### Crystals of four elements: mean nearest-neighbour distance and minimum direct gap

Below are the mean nearest-neighbour distance and minimum direct gap of 8 crystals of four elements, all calculated in VASP at the PBE+D3(BJ) level.

```
crystal	structure	mean nearest-neighbour distance (Å)	minimum direct gap (eV)
BiSb3Te2Se4	R3m	2.928	0.295
Ca6As3Br2Cl	P31m	2.846	1.864
ZnSnTeSe	R3m	2.651	0.741
GaInSeS	Pm	2.486	0.703
AlGa4In3S8	P3m1	2.413	1.233
GaCuBr2Cl2	Cm	2.411	0.683
MoSnTeO8	P3m1	1.813	1.536
InB3P2N2	Pmm2	1.650	0.534
```

The minimum direct gap ranges from 0.295 eV for BiSb3Te2Se4 to 1.864 eV for Ca6As3Br2Cl. In this table, minimum direct gap and mean nearest-neighbour distance show no clear relation.